# Films that contain arsenic and their surface energy, electron affinity, minimum direct gap and mean nearest-neighbour distance

What we had here were 13 films that contain arsenic, and for each of them we calculated the surface energy, electron affinity, minimum direct gap and mean nearest-neighbour distance with PBE, using the unnamed plane-wave code.

| crystal | crystal structure | film | surface energy (J/m²) | electron affinity (eV) | minimum direct gap (eV) | mean nearest-neighbour distance (Å) |
|---|---|---|---|---|---|---|
| AlInSbAs(11-20) | P3m1 | 15.3 Å | 0.42 | 4.3 | 0.57 | 2.5722 |
| Ga5AsP4(11-20) | R3m | 5.9 Å | 0.74 | 4.9 | 0.65 | 2.3738 |
| Ga2InSbAs2(11-20) | P3m1 | 10.7 Å | 0.43 | 4.1 | 0.66 | 2.5375 |
| GaIn2As2N(100) | Imm2 | 7.8 Å | 0.26 | 4.2 | 0.72 | 2.2037 |
| Al2Ga2InAs2P3(010) | Cm | 6.0 Å | 0.72 | 4.8 | 0.83 | 2.4087 |
| Al2BiAs(11-20) | P3m1 | 10.7 Å | 0.33 | 3.8 | 0.87 | 2.5392 |
| Ga4SbAs2P(010) | Cm | 8.2 Å | 0.49 | 3.9 | 1.16 | 2.4464 |
| Al2GaAs2P(010) | Cm | 8.0 Å | 0.71 | 4.1 | 1.43 | 2.3933 |
| BAs(110) | zinc blende | 15.3 Å | 1.47 | 4.8 | 1.44 | 2.0598 |
| GaAs(110) | zinc blende | 4.1 Å | 0.44 | 3.7 | 1.74 | 2.4250 |
| Ga2InAs2P(11-20) | P3m1 | 4.1 Å | 0.39 | 3.7 | 1.80 | 2.4177 |
| Ga3As2P(100) | Imm2 | 4.0 Å | 0.47 | 3.7 | 1.83 | 2.3628 |
| Ga5As2P3(11-20) | R3m | 4.0 Å | 0.50 | 3.7 | 1.92 | 2.3400 |

- The largest minimum direct gap in the table belonged to Ga5As2P3(11-20) (1.92 eV), and the smallest minimum direct gap belonged to AlInSbAs(11-20) (0.57 eV).
- Crystals whose electron affinity was larger usually had a minimum direct gap that was smaller, with some exceptions.
- An exception we marked was BAs(110). Its electron affinity of 4.8 eV was larger than the 4.1 eV of Ga2InSbAs2(11-20), but its minimum direct gap of 1.44 eV came out larger than the 0.66 eV of Ga2InSbAs2(11-20).